## The Fermi velocity and density of states near the Fermi level of crystals of two elements

For 16 crystals of two elements, the following table gives the Fermi velocity and density of states near the Fermi level as calculated with RPBE in VASP. The crystal structures had been relaxed beforehand with PBE. The mean atomic mass is included for reference and follows from the formula alone.

| crystal | mean Fermi velocity (×10⁵ m/s) | mean atomic mass (u) | DOS within 0.2 eV of the Fermi level (states/eV per atom) |
|---|---|---|---|
| TaW (Cmmm) | 6.271 | 182.4 | 0.763 |
| NbIr3 (Cu3Au type) | 5.981 | 167.4 | 0.398 |
| ZnPt3 (Cu3Au type) | 3.826 | 162.7 | 0.975 |
| MnPt3 (Cu3Au type) | 4.169 | 160.0 | 0.801 |
| ReMo (P3m1) | 3.721 | 141.1 | 1.123 |
| GaPb (I-4m2) | 10.231 | 138.5 | 0.591 |
| InTe (rock salt) | 9.198 | 121.2 | 0.501 |
| MnRu3 (Cmmm) | 3.253 | 89.5 | 1.561 |
| ScSb (rock salt) | 6.668 | 83.4 | 0.179 |
| CoRh (WC type) | 3.655 | 80.9 | 1.070 |
| NiRu (P4/mmm) | 3.547 | 79.9 | 1.433 |
| Co2Rh (CdI2 type) | 3.206 | 73.6 | 1.217 |
| MoP (WC type) | 6.029 | 63.5 | 0.404 |
| MnFe3 (Cmmm) | 3.021 | 55.6 | 1.004 |
| ZrC (rock salt) | 5.624 | 51.6 | 0.153 |
| TiSi (Cmmm) | 4.482 | 38.0 | 0.592 |

If you sort the crystals by density of states near the Fermi level, the Fermi velocity generally falls as you go, if not at every single step. Not all crystals follow this pattern. The density of states near the Fermi level is higher for GaPb (0.591 states/eV per atom) than for ZrC (0.153 states/eV per atom), whereas the Fermi velocity of GaPb (10.231 ×10⁵ m/s) is higher than that of ZrC (5.624 ×10⁵ m/s). Looking down the Fermi velocity column, the largest value belongs to GaPb (10.231 ×10⁵ m/s) and the smallest to MnFe3 (3.021 ×10⁵ m/s). If we split the table, the 3 crystals that contain manganese come to a mean Fermi velocity of 3.481 ×10⁵ m/s, against 5.572 ×10⁵ m/s for all others. GaPb and TiSi are almost twins in density of states near the Fermi level (0.591 states/eV per atom and 0.592 states/eV per atom) but not in Fermi velocity, where they reach 10.231 ×10⁵ m/s and 4.482 ×10⁵ m/s.